## Crystals that contain vanadium: degree of spin polarisation near the Fermi level and density of states near the Fermi level

We consider here 10 crystals that contain vanadium, whose degree of spin polarisation near the Fermi level and density of states near the Fermi level were computed with r2SCAN+rVV10 in VASP 6.6.1 and are listed in the table that follows. Before these calculations, the structures were relaxed using PBE+D3(BJ). Unlike the other columns, the mean atomic mass is fixed by the formula alone and was not calculated.

| crystal | structure | degree of spin polarisation (%) | mean atomic mass (u) | DOS within 0.2 eV of the Fermi level (states/eV per atom) |
|---|---|---|---|---|
| V2CO2 | I-4m2 | 75 | 29.2 | 0.5 |
| VSnS4 | P2/m | 74 | 49.6 | 0.5 |
| VSn2S6 | C2/m | 80 | 53.4 | 0.2 |
| VPBr | P6_3mc | 49 | 53.9 | 0.5 |
| VAsBr | P3m1 | 66 | 68.6 | 0.5 |
| V2TeSe3 | P3m1 | 67 | 77.7 | 0.5 |
| VSnSe4 | P-3m1 | 71 | 80.9 | 0.4 |
| VSbSe4 | P3m1 | 44 | 81.4 | 0.6 |
| VSn2Se6 | P-3m1 | 69 | 84.7 | 0.3 |
| VBiSe4 | Cm | 9 | 96.0 | 0.5 |

- The extremes of degree of spin polarisation near the Fermi level are found in VSn2S6 (80 %) and VBiSe4 (9 %).
- On the whole, crystals with a higher mean atomic mass have a lower degree of spin polarisation near the Fermi level, though the tendency is not without exceptions.
- The tendency does not hold for VSnSe4 and VPBr. Although the mean atomic mass of VSnSe4 is higher (80.9 u as against 53.9 u), its degree of spin polarisation near the Fermi level of 71 % is higher than the 49 % of VPBr.
- A mean degree of spin polarisation near the Fermi level of 74 % is found for the 4 crystals that contain tin, and one of 52 % for the remaining crystals.
- VSn2S6 and VPBr have almost the same mean atomic mass (53.4 u and 53.9 u), but clearly different degrees of spin polarisation near the Fermi level: 80 % and 49 %.